The table lists the elastic constant C33, effective electron mass, refractive index and static permittivity of 7 crystals of space group I-4. All values were calculated with PBEsol in the unnamed code.

| crystal | C33 (GPa) | electron mass (mₑ) | long-wavelength refractive index | static relative permittivity |
|---|---|---|---|---|
| Na2AlGaS4 | 30 | 0.286 | 2.1 | 8.2 |
| LiCdAgSiS4 | 66 | 0.252 | 2.4 | 8.8 |
| ZnAlGaSe4 | 68 | 0.157 | 2.7 | 10.0 |
| Mg4BeSe5 | 70 | 0.185 | 2.3 | 7.7 |
| LiAgB2Se4 | 79 | 0.570 | 2.8 | 9.6 |
| Al4SeC2S | 158 | 0.309 | 2.7 | 11.3 |
| Al5AsN4 | 244 | 0.335 | 2.5 | 11.1 |

- The highest elastic constant C33 belongs to Al5AsN4 (244 GPa). The lowest elastic constant C33 belongs to Na2AlGaS4 (30 GPa).
- As a rule of thumb, a higher elastic constant C33 comes with a higher static permittivity in this table. Some crystals do not follow it.
- The trend does not hold for Mg4BeSe5 and LiCdAgSiS4. Elastic constant C33: 70 GPa for Mg4BeSe5, 66 GPa for LiCdAgSiS4. Static permittivity: 7.7 for Mg4BeSe5, 8.8 for LiCdAgSiS4. So Mg4BeSe5 has the higher elastic constant C33, but its static permittivity is lower.